Substitution energy, change in volume per atom and maximum gap near the Fermi level for selenium-doped crystals

For 9 selenium-doped crystals, the substitution energy, change in volume per atom and maximum gap near the Fermi level below were calculated with r2SCAN using the unnamed plane-wave code.

\begin{tabular}{lrrrrr}
\hline
crystal & crystal structure & defect & substitution energy (eV) & change in volume (\%) & max. gap near the Fermi level (eV) \\
\hline
MgWO4 & P2/c & Se-doped, cell of 24 atoms & 5.500 & 11.8 & 2.2 \\
Th2BrN2Cl & P2\_1/m & Se-doped, cell of 24 atoms & 2.242 & -0.8 & 2.5 \\
HgP4 & P2\_1/c & Se-doped, cell of 30 atoms & 0.817 & 0.6 & 0.4 \\
ScIn3S6 & R3 & Se-doped, cell of 30 atoms & 0.323 & 0.7 & 1.8 \\
Sr3Si2Sb4 & C2/c & Se-doped, cell of 36 atoms & -1.038 & -1.4 & 0.8 \\
SiGe5N8 & Pm & Se-doped, cell of 28 atoms & 3.788 & 4.0 & 1.5 \\
SiO2 & P4\_12\_12 & Se-doped, cell of 24 atoms & 8.613 & 0.8 & 4.2 \\
LiNbO3 & R-3 & Se-doped, cell of 40 atoms & 4.440 & 6.5 & 2.9 \\
SiB3 & Imma & Se-doped, cell of 64 atoms & 0.405 & 0.9 & 1.2 \\
\hline
\end{tabular}

Maximum gap near the Fermi level and substitution energy tend to rise together: a larger maximum gap near the Fermi level mostly means a higher substitution energy. Se-doped ScIn3S6 is an exception: its maximum gap near the Fermi level is larger than that of Se-doped HgP4 (1.8 eV against 0.4 eV), yet its substitution energy is lower (0.323 eV against 0.817 eV). Crystals that contain oxygen (3 in the table) average 3.1 eV in maximum gap near the Fermi level, the remaining ones 1.4 eV.

All defects are neutral. Their energies are for atoms exchanged with the pure elements.